## Calculated densities of states near the Fermi level for crystals of three elements

Calculated values only: densities of states near the Fermi level of 11 crystals of three elements, obtained with VASP 6.6.1 at the r2SCAN+rVV10 level. All calculations start from structures relaxed with PBEsol. Mean atomic masses come from the formulas, not from the calculations.

| crystal | mean atomic mass (u) | DOS within 0.2 eV of the Fermi level (states/eV per atom) |
|---|---|---|
| AlRhRu (Cmcm) | 76.99 | 0.95 |
| Ni2Cu3Ag (Pm) | 69.32 | 0.59 |
| HfTi3N2 (Amm2) | 58.35 | 0.44 |
| ZrNbN2 (P4/mmm) | 53.04 | 0.43 |
| Al4Ni3Pt (P4/mmm) | 59.89 | 0.40 |
| Nb2CN (Pmmn) | 52.96 | 0.40 |
| Al4PtRh (P4/mmm) | 67.65 | 0.39 |
| MnBe2Co (Heusler) | 32.97 | 0.37 |
| Sc3CoC4 (Immm) | 30.23 | 0.33 |
| AgBiSe2 (P4/mmm) | 118.70 | 0.23 |
| TaNb2N3 (Amm2) | 68.13 | 0.06 |

Here the density of states near the Fermi level gives no useful hint about the mean atomic mass. The density of states near the Fermi level ranges from 0.06 states/eV per atom for TaNb2N3 to 0.95 states/eV per atom for AlRhRu.